### Computed effective hole mass and band gap, crystals that contain aluminium

We calculate the effective hole mass and band gap of 13 crystals that contain aluminium with SCAN, using GPAW, and collect the results in the table below. We take the structures from an earlier relaxation with PBE. The formula gives the mean atomic mass, so no calculation enters it.

```
crystal             mean atomic mass (u)  hole mass (mₑ)  band gap (eV)
AlGa2AsPN (C222_1)                    48           0.674          1.062
Al3GaS6 (R3)                          34           0.668          2.189
AlAgTe2 (I-42d)                       98           0.289          1.364
Al3As2P (Imm2)                        44           0.288          1.778
Al4As3P (Cc)                          45           0.274          1.771
Al4SbAsP2 (Cm)                        46           0.266          1.056
Al3SbAsP (P3m1)                       51           0.252          0.819
Al3GaAs3P (Cm)                        51           0.240          1.704
Al2Ga4As3P3 (Cm)                      54           0.224          1.312
Al2Ga4SbAs2P3 (Cm)                    58           0.194          0.880
AlIn5P6 (P3m1)                        66           0.189          1.061
Al2Ga4Sb2AsP3 (Cm)                    62           0.172          0.619
AlGa2SbP2 (I-4m2)                     58           0.170          0.664
```

Most crystals that have a larger band gap also show a larger effective hole mass. The tendency does not hold for Al4As3P and AlGa2AsPN. With 1.771 eV against 1.062 eV, Al4As3P has the larger band gap, yet its effective hole mass (0.274 mₑ) is smaller than that of AlGa2AsPN (0.674 mₑ). The effective hole mass ranges from 0.170 mₑ for AlGa2SbP2 to 0.674 mₑ for AlGa2AsPN.